Using Quantum ESPRESSO with PBEsol, the minimum direct gap, effective electron mass, formation energy and volume per atom were calculated for 11 crystals that contain lead, and the results are gathered in the table.

```
crystal	structure	minimum direct gap (eV)	electron mass (mₑ)	formation energy (eV/atom)	volume per atom (Å³)
HfSi3PbO9	P-6c2	3.89	1.59	-2.8201	13.65
PbSO3	P2_1/m	3.26	0.69	-1.3764	14.48
CaTiSnPbO6	F-43m	3.19	0.73	-2.2738	12.48
Ti2SnPb3O9	Cm	2.64	1.35	-2.0644	12.85
HfSnPb2O6	P4/mmm	2.44	0.28	-2.0274	13.71
Zr2SiPbO8	I-4m2	2.21	0.73	-2.5648	12.40
MgHfTiPbO6	F-43m	1.83	0.45	-2.5473	12.46
CdPbS2	P3m1	1.80	0.39	-0.4444	29.09
Pb5Se4S	R3m	1.06	0.36	-0.3217	35.58
K4PbTe3	I4/mcm	1.01	0.13	-0.7611	35.22
BaSrPb2O6	Imm2	0.39	0.46	-1.7965	15.22
```

The effective electron mass spans from 0.13 mₑ for K4PbTe3 up to 1.59 mₑ for HfSi3PbO9. There is a general trend for the effective electron mass to be smaller where the formation energy is higher. PbSO3 does not fit this tendency: its formation energy is higher than that of HfSnPb2O6 (-1.3764 eV/atom against -2.0274 eV/atom), yet its effective electron mass is larger (0.69 mₑ against 0.28 mₑ). The mean effective electron mass is 0.79 mₑ among the 8 crystals that contain oxygen and 0.29 mₑ among the rest.